Here we look at 8 crystals of space group R3m. For each one, revPBE+D3(BJ) calculations in CP2K gave the maximum zone-centre phonon frequency without LO shift and lattice parameter a shown in the table.

```
crystal	max. phonon at Γ, no LO shift (cm⁻¹)	a (Å)
ZnGeN2	754	3.19
Al2AsP	440	3.89
As2Te2S	238	3.90
GePbAs2	299	3.95
SnPbSbP	356	4.28
SnPbBiP	351	4.35
In2SbP	299	4.38
Cd2TeSe	182	4.45
```

The highest maximum zone-centre phonon frequency without LO shift in the table belongs to ZnGeN2 (754 cm⁻¹), the lowest to Cd2TeSe (182 cm⁻¹). There is a clear tendency in the table. Crystals whose maximum zone-centre phonon frequency without LO shift is higher usually have a lattice parameter a that is smaller. Not every pair follows this. For SnPbBiP and As2Te2S the maximum zone-centre phonon frequency without LO shift is 351 cm⁻¹ and 238 cm⁻¹, and the lattice parameter a is 4.35 Å and 3.90 Å, so SnPbBiP has the higher maximum zone-centre phonon frequency without LO shift but the larger lattice parameter a.